## Point defects in crystals that contain tellurium: maximum gap near the Fermi level and distance to the site's neighbours

The table below lists the maximum gap near the Fermi level and distance to the site's neighbours of 7 point defects in crystals that contain tellurium, all calculated with PBEsol in GPAW.

| crystal | crystal structure | defect | max. gap near the Fermi level (eV) | mean distance to neighbours (Å) |
|---|---|---|---|---|
| InTe | – | 12.5% Pb, sheet | 0.5 | 2.98 |
| BiSb3Te6 | – | P-doped, sheet, cell of 20 atoms | 0.8 | 2.67 |
| MgCd4Te4Se | Cm | 8.33% Sb | 0.7 | 2.74 |
| ZnGaInTe4 | I-4 | Ag-doped, cell of 35 atoms | 0.9 | 2.73 |
| SrLi3GaTe4 | P-43m | Zn-doped, cell of 36 atoms | 1.0 | 2.66 |
| MgCdTe2 | R3m | P-doped, +0.75% biaxial strain in the (0001) plane, cell of 28 atoms | 1.1 | 2.51 |
| AlCuTe2 | I-42d | Si-doped, cell of 32 atoms | 0.3 | 2.68 |

If you sort the crystals by distance to the site's neighbours, the maximum gap near the Fermi level generally falls as you go, if not at every single step. Not all crystals follow this pattern. The distance to the site's neighbours is larger for MgCd4Te4Se with 8.33% Sb (2.74 Å) than for Si-doped AlCuTe2 (2.68 Å), whereas the maximum gap near the Fermi level of MgCd4Te4Se with 8.33% Sb (0.7 eV) is larger than that of Si-doped AlCuTe2 (0.3 eV). With distance to the site's neighbours values of 2.67 Å and 2.68 Å, P-doped BiSb3Te6 and Si-doped AlCuTe2 are hard to tell apart, but their maximum gap near the Fermi level of 0.8 eV and 0.3 eV sets them clearly apart.